Below are the transverse speed of sound, mean nearest-neighbour distance and maximum zone-centre phonon frequency without LO shift of 13 crystals of space group R3 that contain oxygen. These were computed, not measured. We used MACE-MPA-0 as run in MACE.

| crystal | transverse speed of sound (km/s) | mean nearest-neighbour distance (Å) | max. phonon at Γ, no LO shift (cm⁻¹) |
|---|---|---|---|
| Mg4SiGeSn2O12 | 4.5 | 1.93 | 727.1 |
| Sc2AlInO6 | 4.2 | 2.00 | 633.9 |
| Li2TaSbO6 | 3.8 | 1.99 | 805.2 |
| Mg2NbGeO6 | 3.7 | 1.97 | 618.9 |
| FeNi2TeO6 | 3.3 | 2.00 | 654.2 |
| CsNiP3O9 | 3.1 | 1.68 | 1190.5 |
| MgZn5O6 | 2.9 | 2.00 | 506.0 |
| LiTaNbAgO6 | 2.7 | 1.99 | 864.9 |
| MgGeSn2O6 | 2.7 | 2.11 | 598.2 |
| Zn3TeO6 | 2.5 | 1.99 | 647.2 |
| ScFeBi2O6 | 2.4 | 2.09 | 601.1 |
| BaCo2SbAsO8 | 2.3 | 1.94 | 830.9 |
| La5ScO9 | 2.2 | 2.27 | 579.2 |

A larger mean nearest-neighbour distance generally went with a lower maximum zone-centre phonon frequency without LO shift. This was a tendency, not a strict rule. Compare FeNi2TeO6 with Mg2NbGeO6. The mean nearest-neighbour distance of FeNi2TeO6 was 2.00 Å, that of Mg2NbGeO6 was 1.97 Å. The maximum zone-centre phonon frequency without LO shift came to 654.2 cm⁻¹ and 618.9 cm⁻¹. So the maximum zone-centre phonon frequency without LO shift of FeNi2TeO6 was higher, against the tendency. Of all the crystals, La5ScO9 reached the largest mean nearest-neighbour distance: 2.27 Å. CsNiP3O9 had the smallest mean nearest-neighbour distance: 1.68 Å. Not all of these crystals are known to be makeable. Some exist only as calculations.